This table covers 18 crystals of two elements. For each of them it gives the density, volume per atom, Young's modulus and bulk modulus. The values come from r2SCAN+D3(BJ) calculations run in the unnamed code.

| crystal | structure | density (g/cm³) | volume per atom (Å³) | Young's modulus (GPa) | bulk modulus (GPa) |
|---|---|---|---|---|---|
| Se2C | rutile | 3.1 | 30.748 | 5.6 | 5.3 |
| MgI2 | P4_2/nmc | 3.8 | 40.174 | 14.9 | 12.2 |
| TeSe5 | C2 | 5.1 | 28.265 | 26.8 | 19.2 |
| Te5Se | C2 | 6.0 | 33.113 | 34.9 | 21.8 |
| CdTe | wurtzite | 5.8 | 34.638 | 36.3 | 42.2 |
| Bi2Se3 | R3m | 7.4 | 29.301 | 45.9 | 33.3 |
| GaS | R3m | 3.9 | 21.512 | 56.5 | 35.6 |
| As2Te3 | R-3m | 6.3 | 28.123 | 57.3 | 34.7 |
| P2Te3 | C2/m | 5.7 | 25.845 | 58.9 | 36.4 |
| NiSe2 | P6_3mc | 6.5 | 18.496 | 59.8 | 59.5 |
| NbS2 | Cmcm | 4.4 | 19.599 | 64.6 | 53.6 |
| PdTe2 | CdI2 type | 8.2 | 24.343 | 74.4 | 63.1 |
| ZrSe2 | I4_1/amd | 5.3 | 26.234 | 82.7 | 50.6 |
| ZrSe2 | P2_1/c | 5.9 | 23.226 | 88.3 | 60.3 |
| ZnS | P6_222 | 4.6 | 17.452 | 116.0 | 90.1 |
| Cu3Sn | P6_3/mmc | 9.4 | 13.715 | 137.4 | 134.6 |
| Lu2O3 | R-3 | 9.3 | 14.270 | 194.0 | 136.3 |
| Al2O3 | R-3 | 3.8 | 8.839 | 353.6 | 214.7 |

- Al2O3 has the highest Young's modulus of the table, 353.6 GPa. Se2C has the lowest, 5.6 GPa.
- In most pairs of crystals, the one with the higher Young's modulus also has the higher bulk modulus.
- As2Te3 does not fit this pattern when set beside CdTe. Its Young's modulus is higher, 57.3 GPa against 36.3 GPa. Its bulk modulus is lower, 34.7 GPa against 42.2 GPa.
- The tendency also fails for ZrSe2 (I4_1/amd) relative to NiSe2. Here ZrSe2 (I4_1/amd) is the crystal with the higher Young's modulus, 82.7 GPa as opposed to 59.8 GPa. Its bulk modulus, however, is lower than that of NiSe2, with 50.6 GPa as opposed to 59.5 GPa.